Crystals of space group Cmc2_1: mean nearest-neighbour distance and formation energy

This table gives mean nearest-neighbour distance and formation energy for 9 crystals of space group Cmc2_1. None of these values are measured. They come from PET-OMat-S calculations carried out in UPET. These results do not establish that every crystal listed can be made. Some exist only as computed structures.

| crystal | mean nearest-neighbour distance (Å) | formation energy (eV/atom) |
|---|---|---|
| PdAs | 2.53 | -0.309 |
| Ga3PN2 | 2.05 | -0.362 |
| WP2 | 2.28 | -0.370 |
| MoAsP | 2.38 | -0.375 |
| Li2La2Si2Pb | 2.79 | -0.504 |
| Li2La2Si2Sn | 2.79 | -0.588 |
| Li2La2Si2Ge | 2.73 | -0.647 |
| Ba2PbAs2 | 3.05 | -0.832 |
| BaCa2Sb2 | 3.23 | -1.033 |

Of all the crystals listed, PdAs has the highest formation energy, at -0.309 eV/atom. The lowest value belongs to BaCa2Sb2, at -1.033 eV/atom. Crystals with a higher formation energy mostly have a smaller mean nearest-neighbour distance, though this is a tendency and not a strict rule.

PdAs and WP2 go against this trend. PdAs has the higher formation energy of the two (-0.309 eV/atom against -0.370 eV/atom), yet its mean nearest-neighbour distance (2.53 Å) is larger than that of WP2 (2.28 Å). Down the group, the formation energy rises steadily: Li2La2Si2Ge -0.647 eV/atom, Li2La2Si2Sn -0.588 eV/atom, Li2La2Si2Pb -0.504 eV/atom. The 3 crystals that contain phosphorus have a mean formation energy of -0.369 eV/atom, compared with -0.652 eV/atom for the others.